### Calculated values of band gap and formation energy, crystals of space group Cm

For 10 crystals of space group Cm, the band gap and formation energy were calculated with r2SCAN in VASP. The results are given below.

\begin{tabular}{lrr}
\hline
crystal & band gap (eV) & formation energy (eV/atom) \\
\hline
TaVWP3 & 0.0 & -0.763 \\
MgCd3HgSe5 & 0.9 & -0.788 \\
InBi3Te5Se & 0.7 & -0.310 \\
TaSiGe & 0.0 & -0.239 \\
YAlO3 & 2.8 & -3.376 \\
Ta2W4C3N3 & 0.0 & -0.572 \\
GaIn4Sb3As2 & 0.0 & -0.274 \\
Mg2Zn3Cd2HgTe8 & 1.4 & -0.627 \\
Y2SiGeO7 & 5.1 & -3.211 \\
Si8Ge3C5 & 0.0 & 0.194 \\
\hline
\end{tabular}

As a rule, the formation energy falls as the band gap rises, although individual crystals deviate. One exception is InBi3Te5Se compared with TaVWP3. Its band gap of 0.7 eV exceeds the 0.0 eV of TaVWP3, while its formation energy of −0.310 eV/atom is higher than the −0.763 eV/atom of TaVWP3.

Calculations of this kind do not show whether all of these crystals can be made. Some of them exist only on paper.